Band gap, electron affinity and ionisation energy calculated for films that contain copper

Calculated values of the band gap, electron affinity and ionisation energy are reported for 12 films that contain copper. All calculations were performed with VASP at the HSE06 level. The crystal structures were not relaxed in these calculations but taken from a prior relaxation with r2SCAN.

| crystal | crystal structure | film | band gap (eV) | electron affinity (eV) | ionisation energy (eV) |
|---|---|---|---|---|---|
| Cu2O(311) | Pn-3m | 6.4 Å | 1.839 | 3.59 | 5.431 |
| CuInS2(110) | I-42d | 5.8 Å | 1.954 | 3.99 | 5.942 |
| Al2CuAsSe2(100) | I-4m2 | 7.9 Å | 0.831 | 4.15 | 4.982 |
| LaCuSeO(100) | P4/nmm | 4.0 Å | 2.082 | 2.48 | 4.557 |
| In2CuAsSe2(100) | I-4m2 | 8.4 Å | 0.812 | 4.38 | 5.188 |
| CuCl(110) | zinc blende | 3.8 Å | 3.099 | 2.73 | 5.834 |
| CuAgS(010) | Cmcm | 6.7 Å | 1.502 | 4.14 | 5.645 |
| CuBiSeO(100) | P4/nmm | 3.9 Å | 1.164 | 3.17 | 4.339 |
| Cu2S(001) | P4_32_12 | 5.2 Å | 2.243 | 3.05 | 5.294 |
| CuPN2(110) | I-42d | 9.3 Å | 2.996 | 3.58 | 6.575 |
| InCuSe2(110) | I-42d | 4.1 Å | 2.258 | 3.68 | 5.940 |
| Cu2SiSe3(010) | Cc | 5.8 Å | 0.458 | 5.43 | 5.886 |

In most cases, the band gap is smaller where the electron affinity is larger. An exception is provided by CuInS2(110) and CuBiSeO(100): CuInS2(110) has the larger electron affinity (3.99 eV against 3.17 eV), yet its band gap is larger (1.954 eV against 1.164 eV). CuPN2(110) and LaCuSeO(100) do not follow the tendency either. With 3.58 eV against 2.48 eV, the electron affinity of CuPN2(110) is larger, but its band gap is larger (2.996 eV against 2.082 eV). Similar electron affinities are obtained for Cu2O(311) and CuPN2(110) (3.59 eV against 3.58 eV), whereas their band gaps are clearly distinct (1.839 eV against 2.996 eV).